The work function and density of states near the Fermi level of films that contain molybdenum

Below are the work function and density of states near the Fermi level of 10 films that contain molybdenum. All values come from calculations with PBE in Quantum ESPRESSO.

```
crystal         crystal structure                     film  work function (eV)  DOS within 0.2 eV of the Fermi level (states/eV per atom)
MoAs(001)                       –  10 Å, Mo at the surface                3.55                                                      0.777
Nb2MoN3(10-10)                  –   8 Å, Mo at the surface                3.76                                                      0.514
NbMo2(0001)             CdI2 type                    5.6 Å                3.81                                                      1.266
W3Mo4(001)                   C2/m                   10.5 Å                3.83                                                      0.859
AgMo4(010)                   Fmmm                    8.8 Å                4.45                                                      0.894
NbMo(010)                       –   9 Å, Mo at the surface                4.46                                                      0.959
MoSiGe(100)                  I4mm                    6.6 Å                4.64                                                      0.789
NbMoAs4(100)                 C2/m                    8.4 Å                4.73                                                      0.700
WMoSi2As2(100)                  –   8 Å, As at the surface                4.75                                                      0.740
Ru3Mo2(0001)                    –  11 Å, Mo at the surface                4.92                                                      1.153
```

The largest work function belongs to Ru3Mo2(0001), at 4.92 eV. The smallest work function belongs to MoAs(001), at 3.55 eV. Comparing the work function with the density of states near the Fermi level, no clear pattern appears in these data.